Crystals of three elements, c-axis phonon-limited hole mobility at 300 K, basal-plane phonon-limited electron mobility at 300 K and volume per atom

Listed below are the c-axis phonon-limited hole mobility at 300 K, basal-plane phonon-limited electron mobility at 300 K and volume per atom of 6 crystals of three elements, as calculated with r2SCAN+D3(BJ) in VASP. Mobilities combine HSE06 bands (VASP) with GGA electron–phonon couplings (Quantum ESPRESSO). The mean atomic mass in the table is not a calculated result. It follows directly from the formula.

\begin{tabular}{lrrrrr}
\hline
crystal & structure & c-axis phonon-limited hole mobility at 300 K (cm²/(V s)) & mean atomic mass (u) & basal-plane phonon-limited electron mobility at 300 K (cm²/(V s)) & volume per atom (Å³) \\
\hline
ZrSeS & P3m1 & 28.82 & 67.4 & 38 & 24.385 \\
ZrHfS4 & P-3m1 & 52.74 & 66.3 & 27 & 22.437 \\
MoSeS & R3m & 109.83 & 69.0 & 119 & 19.015 \\
GeSiC2 & P-6m2 & 13.28 & 31.2 & 237 & 14.977 \\
GaH2N & P3m1 & 0.10 & 21.4 & 269 & 10.163 \\
AlH2N & P3m1 & 24.35 & 10.8 & 47 & 9.489 \\
\hline
\end{tabular}

Looking at the basal-plane phonon-limited electron mobility at 300 K column, the values range from 27 cm²/(V s) for ZrHfS4 up to 269 cm²/(V s) for GaH2N. The basal-plane phonon-limited electron mobility at 300 K and the c-axis phonon-limited hole mobility at 300 K tend to move in opposite directions: where the basal-plane phonon-limited electron mobility at 300 K is higher, the c-axis phonon-limited hole mobility at 300 K is usually lower. MoSeS and ZrSeS go against this tendency. With a basal-plane phonon-limited electron mobility at 300 K of 119 cm²/(V s), MoSeS is above ZrSeS (38 cm²/(V s)), while the c-axis phonon-limited hole mobility at 300 K of MoSeS, 109.83 cm²/(V s), is higher than that of ZrSeS, 28.82 cm²/(V s).